We list 11 crystals of space group P3m1 that contain sulfur in the table below. Each row shows the effective electron mass, density and formation energy of one crystal. These values were computed with r2SCAN+D3(BJ) in VASP.

\begin{tabular}{lrrr}
\hline
crystal & electron mass (mₑ) & density (g/cm³) & formation energy (eV/atom) \\
\hline
Hf4SeS7 & 0.6 & 6.178 & -1.8492 \\
WMoSeS3 & 0.6 & 6.798 & -0.9188 \\
Ga3InS4 & 0.6 & 4.157 & -0.7793 \\
In4Se3S & 0.1 & 5.265 & -0.6798 \\
Ga8Se5S3 & 0.2 & 4.659 & -0.7231 \\
Sn4SeS7 & 0.4 & 4.607 & -0.5577 \\
GeSnS4 & 0.4 & 4.148 & -0.4341 \\
TiSn2Se2S4 & 0.9 & 4.633 & -0.8199 \\
ZrSnSeS3 & 0.6 & 4.509 & -1.1802 \\
AlSiPS & 0.5 & 2.321 & -0.6172 \\
Pt2SnSe3S3 & 0.5 & 7.303 & -0.4431 \\
\hline
\end{tabular}

In this table, the formation energy and the density show no clear relation.